For 9 crystals of four elements, density of states near the Fermi level and degree of spin polarisation near the Fermi level were calculated with SCAN using GPAW. The results are tabulated below. The calculations use structures relaxed with PBEsol.

| crystal | structure | DOS within 0.2 eV of the Fermi level (states/eV per atom) | degree of spin polarisation (%) |
|---|---|---|---|
| Sr2FeCoO6 | Fm-3m | 0.4 | 68.09 |
| CoCu2SnS4 | I-42m | 0.1 | 4.29 |
| Mn6ZnSnC2 | P4/mmm | 0.7 | 25.84 |
| Sr2FeCuO6 | Fm-3m | 0.3 | 75.20 |
| RbKVF6 | F-43m | 0.8 | 100.00 |
| Ba2FeMoO6 | Fm-3m | 0.2 | 100.00 |
| Co2Ni2SiGe | P3m1 | 0.5 | 7.67 |
| MnAlFePt | F-43m | 0.6 | 87.67 |
| Mn6ZnGaC2 | P4/mmm | 0.6 | 15.59 |

The mean degree of spin polarisation near the Fermi level is 82.74 % for the 4 crystals that contain iron and 30.68 % for the remainder. There is no evident relation between the degree of spin polarisation near the Fermi level and the density of states near the Fermi level among the crystals listed.